## Films with (10-10) faces and their ionisation energy, electron affinity and band gap

The following table gives calculated values for the ionisation energy, electron affinity and band gap of 9 films with (10-10) faces. All values come from HSE06@PBE calculations performed in GPAW. Before the calculations, the structures were relaxed with r2SCAN.

| crystal | crystal structure | film | ionisation energy (eV) | electron affinity (eV) | band gap (eV) |
|---|---|---|---|---|---|
| CdSe(10-10) | wurtzite | 14.9 Å | 6.2 | 4.456 | 1.772 |
| AlAs(10-10) | wurtzite | 10.5 Å | 5.7 | 3.462 | 2.281 |
| AlGaInAs3(10-10) | P6_3mc | 3.5 Å | 5.6 | 3.249 | 2.302 |
| AlP(10-10) | wurtzite | 16.7 Å | 6.1 | 3.535 | 2.572 |
| Ga2InP3(10-10) | P6_3mc | 3.4 Å | 5.8 | 3.038 | 2.768 |
| YAuO2(10-10) | P6_3/mmc | 9.2 Å | 5.8 | 2.443 | 3.390 |
| KAgBr2(10-10) | P-3m1 | 7.3 Å | 6.4 | 2.836 | 3.557 |
| AlN(10-10) | wurtzite | 13.5 Å | 6.6 | 2.527 | 4.031 |
| BeS(10-10) | wurtzite | 17.7 Å | 7.0 | 2.458 | 4.526 |

A larger electron affinity is usually accompanied by a smaller band gap in this table. Not every pair follows the trend. AlN(10-10), whose electron affinity is larger than that of YAuO2(10-10) (2.527 eV versus 2.443 eV), has a band gap of 4.031 eV, which is larger than the 3.390 eV found for YAuO2(10-10).

Although the electron affinity of YAuO2(10-10) (2.443 eV) is close to that of BeS(10-10) (2.458 eV), the two differ markedly in band gap, with 3.390 eV and 4.526 eV. The extremes of the electron affinity in this set are CdSe(10-10), at 4.456 eV, and YAuO2(10-10), at 2.443 eV, the former being the largest and the latter the smallest.